### Poisson's ratio, volume per atom, Debye temperature and shear modulus of crystals of four elements

The table below gathers 9 crystals of four elements and gives their Poisson's ratio, volume per atom, Debye temperature and shear modulus, all calculated with PBEsol in VASP 6.6.1.

```
crystal      structure  Poisson's ratio  volume per atom (Å³)  elastic Debye temperature (K)  shear modulus (GPa)
Cs3BiSbBr9        P3m1             0.28                37.403                         115.38                  6.2
GaIn2SbAs2       I-4m2             0.29                28.294                         235.06                 26.0
SnPbSeS           Pmm2             0.28                26.541                         211.31                 24.7
BaAgTeF         P4/nmm             0.34                23.812                         188.61                 18.0
ScAg2BiS4         P2/m             0.39                19.966                         216.56                 18.9
TiTaAlRu          P4mm             0.32                15.629                         354.81                 67.2
CuBSeS      I2_12_12_1             0.28                15.110                         449.67                 57.2
TiSiPb2O6       P4/mmm             0.26                11.171                         529.74                111.6
NaLaSi2O6       P4/mmm             0.25                 9.521                         784.21                138.6
```

Broadly speaking, a higher Debye temperature goes hand in hand with a smaller volume per atom in this table. The comparison between GaIn2SbAs2 and BaAgTeF breaks the pattern. The Debye temperature is 235.06 K for GaIn2SbAs2 and 188.61 K for BaAgTeF, but the volume per atom of GaIn2SbAs2, 28.294 Å³, is larger than the 23.812 Å³ found for BaAgTeF.